## Computed density, formation energy and volume per atom of crystals that contain copper

This entry records density, formation energy and volume per atom of 13 crystals that contain copper. The values were calculated with r2SCAN, using the unnamed code. Mean atomic masses were taken from the formulas and were not a result of the calculations.

| crystal | structure | density (g/cm³) | mean atomic mass (u) | formation energy (eV/atom) | volume per atom (Å³) |
|---|---|---|---|---|---|
| TaCuW2 | F-43m | 16.388 | 153.0 | 0.253 | 15.507 |
| Ni2Cu3Au3 | P2/m | 13.789 | 112.4 | 0.044 | 13.531 |
| CaCuAuSn2 | P1 | 7.825 | 107.6 | -0.414 | 22.834 |
| TaAlCu | Imma | 10.496 | 90.5 | -0.323 | 14.316 |
| BeCu2GeTe4 | I-4 | 5.828 | 89.9 | -0.206 | 25.613 |
| Cu2AgRh | Heusler | 10.427 | 84.5 | 0.124 | 13.451 |
| InCu4Ag | F-43m | 9.366 | 79.5 | 0.007 | 14.092 |
| Co3NiCu8Ag4 | P3m1 | 9.401 | 73.5 | 0.214 | 12.975 |
| InCuSeS | P1 | 5.252 | 72.3 | -0.573 | 22.877 |
| Cu3Ge | Cu3Au type | 8.826 | 65.8 | 0.032 | 12.382 |
| Al3Cu2Ag | P4/mmm | 6.151 | 52.7 | -0.102 | 14.214 |
| SrCu2SiS4 | I-42m | 3.902 | 46.4 | -1.054 | 19.737 |
| HfTiGaCuO6 | R3 | 7.091 | 45.6 | -2.583 | 10.669 |

- A tendency showed between density and formation energy: the two mostly rose together.
- Against this tendency, TaAlCu had a higher density than Cu3Ge (10.496 g/cm³ and 8.826 g/cm³) but a lower formation energy (-0.323 eV/atom and 0.032 eV/atom).
- In density, the table spanned 3.902 g/cm³ (SrCu2SiS4) to 16.388 g/cm³ (TaCuW2).

The calculations did not settle whether all of these crystals can be made, and some have never been made.